**Crystals of the Cu3Au type and their calculated maximum zone-centre phonon frequency without LO shift and density of states near the Fermi level**

The table below lists the maximum zone-centre phonon frequency without LO shift and density of states near the Fermi level of 12 crystals of the Cu3Au type, all of which were calculated with PBEsol in GPAW 26.7.0.

```
crystal,"max. phonon at Γ, no LO shift (cm⁻¹)",DOS within 0.2 eV of the Fermi level (states/eV per atom)
NaBi3,139,0.6
NaPb3,146,0.5
InIr3,206,1.0
Al3Ir,375,0.3
LaPd3,160,0.2
Ir3W,169,0.7
ScIr3,268,1.0
Al3Rh,367,0.3
Pt3Sn,176,0.3
Al3Co,410,0.4
TaIr3,178,0.4
CrAu3,191,0.5
```

The calculated maximum zone-centre phonon frequency without LO shift reaches its largest value for Al3Co, namely 410 cm⁻¹, and its smallest for NaBi3, namely 139 cm⁻¹. Sorting the crystals by maximum zone-centre phonon frequency without LO shift does not bring their density of states near the Fermi level into any recognizable order.